### Results for crystals of two elements: Young's modulus, longitudinal speed of sound and transverse speed of sound

For 12 crystals of two elements, the Young's modulus, longitudinal speed of sound and transverse speed of sound were calculated with LDA using CP2K 2026.2, and the results are given below.

| crystal | structure | Young's modulus (GPa) | longitudinal speed of sound (km/s) | transverse speed of sound (km/s) |
|---|---|---|---|---|
| CdTe | wurtzite | 40.00 | 3.30 | 1.58 |
| CaCd3 | Cu3Au type | 55.04 | 3.42 | 1.74 |
| SnS2 | I-42d | 34.05 | 3.21 | 1.83 |
| LaZn | CsCl type | 70.63 | 3.68 | 2.00 |
| InS | Pnnm | 56.33 | 3.56 | 2.03 |
| MnTe | NiAs type | 76.20 | 3.62 | 2.08 |
| SbP3 | Pm | 77.70 | 4.63 | 2.61 |
| SiGe7 | P-43m | 137.26 | 5.40 | 3.30 |
| SiGe | Pmm2 | 149.23 | 6.43 | 3.90 |
| ZrN | rock salt | 427.61 | 8.28 | 4.78 |
| MnSi2 | I4/mcm | 315.35 | 8.51 | 4.97 |
| SiC | P-6m2 | 400.56 | 11.77 | 7.37 |

Crystals with a higher longitudinal speed of sound tend to have a higher Young's modulus as well. An exception to this tendency is LaZn: its longitudinal speed of sound is higher than that of MnTe (3.68 km/s against 3.62 km/s), yet its Young's modulus is lower (70.63 GPa against 76.20 GPa). Of the crystals listed, 4 contain silicon. Their mean Young's modulus is 250.60 GPa, against 104.70 GPa for the remaining entries.